### Oxygen vacancies in crystals that contain oxygen: maximum shift of a host atom and outward shift of the neighbours

For 6 oxygen vacancies in crystals that contain oxygen we calculated the maximum shift of a host atom and outward shift of the neighbours with PBEsol in GPAW. The values are set out in the following table.

<table>
<tr><th>crystal</th><th>crystal structure</th><th>defect</th><th>max. shift of a host atom (Å)</th><th>mean outward shift of neighbours (Å)</th></tr>
<tr><td>TiO2</td><td>Pbcn</td><td>O vacancy, cell of 23 atoms</td><td>0.26</td><td>0.11</td></tr>
<tr><td>ScInSi2O7</td><td>C2</td><td>O vacancy (site 3 of 4), cell of 32 atoms</td><td>0.35</td><td>-0.35</td></tr>
<tr><td>Si3GeO8</td><td>Cmmm</td><td>O vacancy (site 1 of 3), cell of 23 atoms</td><td>0.40</td><td>-0.06</td></tr>
<tr><td>AlHO2</td><td>–</td><td>O vacancy (4-fold site), sheet, cell of 31 atoms</td><td>0.11</td><td>-0.03</td></tr>
<tr><td>TiSi2GeO8</td><td>Immm</td><td>O vacancy (next to 2 Si and 1 Ti), cell of 35 atoms</td><td>0.19</td><td>0.17</td></tr>
<tr><td>WO2F2</td><td>–</td><td>O vacancy, sheet, cell of 19 atoms</td><td>2.32</td><td>0.15</td></tr>
</table>

The maximum shift of a host atom ranges from 0.11 Å for the O vacancy in AlHO2 to 2.32 Å for the O vacancy in WO2F2. No clear trend links maximum shift of a host atom with outward shift of the neighbours across these crystals.